Mean nearest-neighbour distance, density of states near the Fermi level and density of crystals that contain hafnium

This table lists the mean nearest-neighbour distance, density of states near the Fermi level and density of 9 crystals that contain hafnium. We calculate all values with PBEsol in VASP.

| crystal | structure | mean nearest-neighbour distance (Å) | DOS within 0.2 eV of the Fermi level (states/eV per atom) | density (g/cm³) |
|---|---|---|---|---|
| HfTa2Nb2N5 | I4/mmm | 2.1833 | 0.359 | 12.35 |
| ZrHf2MoN4 | P4mm | 2.1858 | 0.455 | 11.21 |
| HfVN2 | Imm2 | 2.1298 | 0.566 | 10.54 |
| Zr2HfCN2 | I4/mmm | 2.2746 | 0.254 | 9.28 |
| ScHfFe4 | F-43m | 2.5644 | 0.783 | 9.19 |
| Hf3NbAlSi3 | Pm | 2.5538 | 0.250 | 9.19 |
| Zr2HfNb2N5 | Immm | 2.2144 | 0.391 | 9.17 |
| HfNiPd2Si4 | Pm | 2.4447 | 0.482 | 7.99 |
| MgZr2Hf | Pmm2 | 3.0620 | 1.128 | 7.31 |

Crystals with a higher density mostly have a smaller mean nearest-neighbour distance. ScHfFe4 breaks the pattern relative to HfNiPd2Si4. Its density is higher (9.19 g/cm³ against 7.99 g/cm³), while its mean nearest-neighbour distance is larger (2.5644 Å against 2.4447 Å). The mean nearest-neighbour distance ranges from 2.1298 Å for HfVN2 to 3.0620 Å for MgZr2Hf.